### Calculated change in volume per atom, distance to the site's neighbours and substitution energy of carbon-doped crystals

The table lists the change in volume per atom, distance to the site's neighbours and substitution energy of 8 carbon-doped crystals, as calculated with PET-OMat-S in UPET.

| crystal | crystal structure | defect | change in volume (%) | mean distance to neighbours (Å) | substitution energy (eV) |
|---|---|---|---|---|---|
| Ti2N | I4_1/amd | C-doped, cell of 30 atoms | 0.55 | 2.09 | 2.02 |
| AlGa3P4 | P-4m2 | C-doped, cell of 32 atoms | -2.90 | 2.05 | 2.52 |
| Ge3N4 | P6_3/m | C-doped, cell of 28 atoms | 1.15 | 1.91 | 2.48 |
| ZrSi2Ge3N8 | R-3m | C-doped, cell of 28 atoms | 0.77 | 1.86 | 3.14 |
| ReB2 | P6_3/mmc | C-doped, cell of 24 atoms | -0.61 | 1.80 | 1.70 |
| RuB2 | Pmmn | C-doped, cell of 24 atoms | -0.53 | 1.76 | 1.76 |
| MnB2 | P6/mmm | C-doped, cell of 24 atoms | 1.11 | 1.64 | 1.82 |
| BN | Cmc2_1 | C-doped, +1% biaxial strain in the (11-20) plane, cell of 32 atoms | 0.49 | 1.58 | 4.09 |

The distance to the site's neighbours ranges from 1.58 Å for C-doped BN to 2.09 Å for C-doped Ti2N. No clear relation between the change in volume per atom and the distance to the site's neighbours is seen in this table. The 4 crystals that contain boron have a mean distance to the site's neighbours of 1.70 Å. For the others, the mean is 1.98 Å. The defect energies are calculated for neutral defects, with atoms exchanged with the pure elements.